Maximum shift of a host atom and outward shift of the neighbours across indium vacancies, as calculated

Using PBEsol as implemented in VASP 6.6.1, we computed the maximum shift of a host atom and outward shift of the neighbours of 10 indium vacancies, and the table shows them side by side.

```
crystal     crystal structure                                                                                        defect  max. shift of a host atom (Å)  mean outward shift of neighbours (Å)
In6SbAs2P3              P-4m2                                                    In vacancy (site 2 of 3), cell of 23 atoms                           1.15                                -0.504
In4Sb3P                  Pmm2                                           In vacancy (next to 1 P and 3 Sb), cell of 31 atoms                           0.58                                -0.454
GaInBAs3                 P3m1                                                                  In vacancy, cell of 23 atoms                           0.55                                -0.434
AlIn2Sb2As               P3m1  In vacancy (next to 1 As and 3 Sb), +2% biaxial strain in the (0001) plane, cell of 23 atoms                           0.44                                -0.428
InAgS2                  I-42d                                                                  In vacancy, cell of 31 atoms                           0.21                                -0.133
In2Cu            antifluorite                                                                  In vacancy, cell of 23 atoms                           0.10                                 0.044
ScAlIn2N4                R-3m                                                                  In vacancy, cell of 31 atoms                           0.13                                 0.098
Sc2InN3                  C2/m                                                                  In vacancy, cell of 35 atoms                           0.13                                 0.099
Y2ScInN4                  R3m                                                                  In vacancy, cell of 31 atoms                           0.12                                 0.118
InAlN2                  I-42d                                                                  In vacancy, cell of 31 atoms                           0.35                                 0.343
```

A larger maximum shift of a host atom generally goes with a smaller outward shift of the neighbours here, although individual crystals may not follow it. The In vacancy in InAlN2 and the In vacancy in In2Cu do not fit the pattern. The maximum shift of a host atom of the In vacancy in InAlN2, 0.35 Å, is larger than that of the In vacancy in In2Cu, 0.10 Å, but its outward shift of the neighbours is larger: 0.343 Å versus 0.044 Å. At the top stands the In vacancy in InAlN2, whose outward shift of the neighbours of 0.343 Å is the largest in the table. At the other end lies the In vacancy in In6SbAs2P3, at -0.504 Å.